Listed below are 13 crystals of two elements. Their density and volume per atom were calculated in CP2K 2026.2 with rev-vdW-DF2. Unlike the other columns, mean atomic mass follows directly from the formula.

```
crystal           density (g/cm³)  mean atomic mass (u)  volume per atom (Å³)
ScN (WC type)               4.195                  29.5                 11.67
SiC3 (P-4m2)                3.303                  16.0                  8.06
GeO2 (P4_12_12)             3.963                  34.9                 14.61
LaN (rock salt)             6.775                  76.5                 18.74
LaTe (rock salt)            6.482                 133.3                 34.14
PtSb2 (Pa-3)               10.167                 146.2                 23.88
PtGe (R-3m)                 9.915                 133.9                 22.42
SiO2 (P3_121)               2.692                  20.0                 12.36
Cu2O (Pn-3m)                5.979                  47.7                 13.25
Co2Ge (P6_3/mmc)            9.132                  63.5                 11.55
Te2C (Pa-3)                 4.049                  89.1                 36.53
CdPd (CsCl type)           10.418                 109.4                 17.44
LuN (rock salt)            11.913                  94.5                 13.17
```

Te2C has the largest volume per atom (36.53 Å³), and SiC3 has the smallest volume per atom (8.06 Å³). Mean atomic mass and volume per atom tend to rise together in this table. An exception is PtGe: its mean atomic mass is higher than that of Te2C (133.9 u against 89.1 u), yet its volume per atom is smaller (22.42 Å³ against 36.53 Å³). Similar mean atomic mass, different volume per atom: LaTe has 133.3 u and 34.14 Å³, PtGe has 133.9 u and 22.42 Å³.